# Results for films that contain titanium: work function and density of states near the Fermi level

The table below lists the work function and density of states near the Fermi level of 16 films that contain titanium, as calculated with LDA in VASP 6.6.1. All crystal structures had been relaxed with PBEsol before the present calculations were made.

```
crystal            crystal structure                     film  work function (eV)  DOS within 0.2 eV of the Fermi level (states/eV per atom)
Ti2CN(110)                    P4/mmm                    6.4 Å                 3.9                                                        0.3
TiSi2(001)                      Cmcm                    7.1 Å                 4.7                                                        0.5
TiNbSi4(110)                    F222                    8.3 Å                 4.5                                                        0.5
Sc3Ti2As5(001)                     –  14 Å, Ti at the surface                 4.4                                                        0.6
Ti3V2Si10(001)                     –   11 Å, V at the surface                 4.3                                                        0.6
TiNiGe2(100)                  Pmn2_1                    7.7 Å                 4.6                                                        0.6
TiVN2(110)                    P4/mmm                   10.3 Å                 3.8                                                        0.7
Ti2Cr2Sb3P(10-10)                  –   14 Å, P at the surface                 4.8                                                        0.7
Ti2VSi3(010)                    Amm2                    7.5 Å                 4.6                                                        0.7
TiTaRu2(100)                    Pmma                    6.6 Å                 4.9                                                        0.8
TiSi(001)                       Pnma                    9.9 Å                 4.3                                                        0.9
Ti2N(001)                     rutile                    7.5 Å                 3.4                                                        1.0
TiSe(100)                       Pnma                   12.8 Å                 5.0                                                        1.0
Ti2Mo3(100)                     C2/m                    6.3 Å                 3.6                                                        1.3
Ti3Ag(0001)                 P6_3/mmc                    9.6 Å                 4.5                                                        1.7
Ti2Ni(111)                         –  10 Å, Ti at the surface                 3.2                                                        1.8
```

At 5.0 eV, the work function of TiSe(100) is the largest in this set. That of Ti2Ni(111), at 3.2 eV, is the smallest. The values of work function do not follow those of density of states near the Fermi level in any recognizable pattern here.